### Computed work function and mean nearest-neighbour distance for a set of films with (100) faces

Listed below are 14 films with (100) faces with their work function and mean nearest-neighbour distance. All values were computed with r2SCAN using the unnamed code.

| crystal | crystal structure | film | work function (eV) | mean nearest-neighbour distance (Å) |
|---|---|---|---|---|
| LuC2(100) | I4/mmm | 3.5 Å | 3.73 | 1.6582 |
| VO2(100) | Pnma | 9.3 Å | 5.90 | 1.8114 |
| Zr3FeCo2B3C3(100) | – | 10 Å, Fe at the surface | 4.12 | 1.8144 |
| WO2(100) | rutile | 5.0 Å | 6.26 | 1.9374 |
| Sc4AlN5(100) | C2/m | 13.5 Å | 3.05 | 2.0842 |
| Ta2Mo2CN(100) | I-4m2 | 6.5 Å | 4.10 | 2.0920 |
| HfNi2Si2(100) | I4/mmm | 9.3 Å | 4.71 | 2.3374 |
| TaNbP2(100) | Imm2 | 6.6 Å | 4.76 | 2.4540 |
| LuRu2Si2(100) | I4/mmm | 4.2 Å | 4.47 | 2.4556 |
| NiCu5(100) | C2/m | 6.1 Å | 4.91 | 2.4854 |
| VRh8(100) | – | 8 Å, Rh at the surface | 4.41 | 2.5715 |
| NbW8(100) | – | 10 Å, W at the surface | 4.37 | 2.6476 |
| RuSn2(100) | I4/mcm | 15.9 Å | 4.39 | 2.7119 |
| In4CuAg(100) | – | 10 Å, In at the surface | 4.07 | 2.7290 |

The mean nearest-neighbour distance and the work function show no evident connection here. In4CuAg(100) shows the largest mean nearest-neighbour distance of the set, 2.7290 Å, and LuC2(100) the smallest, 1.6582 Å. The mean nearest-neighbour distance hardly separates VO2(100) (1.8114 Å) from Zr3FeCo2B3C3(100) (1.8144 Å). Their work functions, 5.90 eV and 4.12 eV, differ distinctly.